Computed volume per atom and net spin moment per atom across crystals that contain nickel

Calculated with r2SCAN+rVV10 in the unnamed code, the volume per atom and net spin moment per atom of 14 crystals that contain nickel are collected in the table below.

| crystal | volume per atom (Å³) | net moment per atom (μB) |
|---|---|---|
| Ni3SO6 (R3) | 8.99 | 0.6 |
| FeNiPt2 (P4/mmm) | 13.37 | 1.3 |
| MnNi2Sn (Heusler) | 13.48 | 1.1 |
| NiO2 (rutile) | 8.62 | 0.2 |
| CoNi2O4 (spinel) | 9.57 | 0.7 |
| Fe2NiPt5 (I4/mmm) | 14.02 | 1.2 |
| NiAuF6 (R-3) | 11.96 | 0.1 |
| Fe7Ni2 (P-31m) | 11.63 | 2.3 |
| BaNi3O4 (Cmmm) | 14.32 | 0.2 |
| NiIClO8 (R3) | 13.65 | 0.2 |
| MnFe2Co4Ni5 (Pmmm) | 10.94 | 1.6 |
| ZrNiF6 (Fm-3m) | 15.86 | 0.2 |
| NiO (rock salt) | 9.10 | 1.0 |
| TiZn2Ni2SiO8 (Imm2) | 9.91 | 0.3 |

At the top of the volume per atom range sits ZrNiF6 with 15.86 Å³. At the bottom is NiO2 with 8.62 Å³. There is no evident trend linking net spin moment per atom to volume per atom in the data below. MnNi2Sn and NiIClO8 have nearly the same volume per atom (13.48 Å³ and 13.65 Å³) but clearly different net spin moments per atom (1.1 μB and 0.2 μB). Mean volume per atom: 10.59 Å³ for the 7 crystals that contain oxygen, 13.04 Å³ for all others.